Calculated band gaps are given here for 8 crystals of three elements. The method is rSCAN, and the program is GPAW 26.7.0. The structures used here come from an earlier relaxation with r2SCAN+rVV10. Mean atomic masses come from the chemical formula alone.

| crystal | structure | mean atomic mass (u) | band gap (eV) |
|---|---|---|---|
| GaBN2 | P-62m | 27 | 2.749 |
| BiFeO3 | P4mm | 63 | 1.655 |
| B2PN | Pm | 17 | 1.836 |
| Ge2TeSe | P2_1/m | 88 | 0.341 |
| WMo3S8 | Pmm2 | 61 | 0.991 |
| ReSnS4 | P2/m | 72 | 0.000 |
| InBN2 | P-62m | 38 | 1.284 |
| ScFeO3 | P4mm | 30 | 1.792 |

The table shows a tendency. As the band gap grows, the mean atomic mass mostly falls. The tendency fails for GaBN2 and B2PN. The band gap is 2.749 eV for GaBN2 and 1.836 eV for B2PN. The mean atomic mass is 27 u for GaBN2 and 17 u for B2PN, so that of GaBN2 is higher. The band gap is largest for GaBN2 (2.749 eV). It is smallest for ReSnS4 (0.000 eV).